Densities of states near the Fermi level, calculated with LDA in FLEUR, for 11 crystals that contain nickel. Values are below. Crystal structures: relaxed with PBEsol first. The values here were calculated on those. The mean atomic mass column comes from the formula, not from the calculations.

```
crystal	structure	mean atomic mass (u)	DOS within 0.2 eV of the Fermi level (states/eV per atom)
V3Ni	Pm-3n	53	1.354
Ni4Mo	I4/m	66	1.013
NiCuIrRu	P4mm	104	0.866
Ni2WMo	Pmm2	99	0.845
Al2CoNi	P2_1	43	0.764
In2CoNiBi2	R3m	128	0.702
TaCoNiSi2	I-4m2	71	0.649
NiPdGe	P6_3/mmc	79	0.601
YNi2	cubic Laves	69	0.513
InNiCu2	F-43m	75	0.412
NiGe	Pnma	66	0.306
```

The density of states near the Fermi level of V3Ni is the highest here, 1.354 states/eV per atom. That of NiGe is the lowest, 0.306 states/eV per atom. Density of states near the Fermi level and mean atomic mass do not follow each other here in any clear way.